## Notes on crystals of two elements: band gap and maximum zone-centre phonon frequency without LO shift

This table gives the band gap and maximum zone-centre phonon frequency without LO shift of 8 crystals of two elements. The values are results of calculations with revPBE+D3(BJ) in VASP.

| crystal | band gap (eV) | max. phonon at Γ, no LO shift (cm⁻¹) |
|---|---|---|
| CaS (zinc blende) | 4.0 | 270 |
| CaS (P6_3/mmc) | 2.8 | 272 |
| CaS (rock salt) | 2.3 | 244 |
| AlP (wurtzite) | 2.0 | 451 |
| SnSe2 (CdI2 type) | 0.2 | 246 |
| NaAu2 (cubic Laves) | 0.0 | 223 |
| NaAg2 (cubic Laves) | 0.0 | 244 |
| NaIn2 (cubic Laves) | 0.0 | 198 |

The 3 crystals that contain calcium have a mean band gap of 3.0 eV. For the others, the mean is 0.4 eV. On the whole, the maximum zone-centre phonon frequency without LO shift is higher where the band gap is larger. This is a tendency, not a law. Not every pair follows this. CaS (zinc blende) has a band gap of 4.0 eV, and AlP one of 2.0 eV. The maximum zone-centre phonon frequency without LO shift of CaS (zinc blende) is lower, however, at 270 cm⁻¹ compared with 451 cm⁻¹.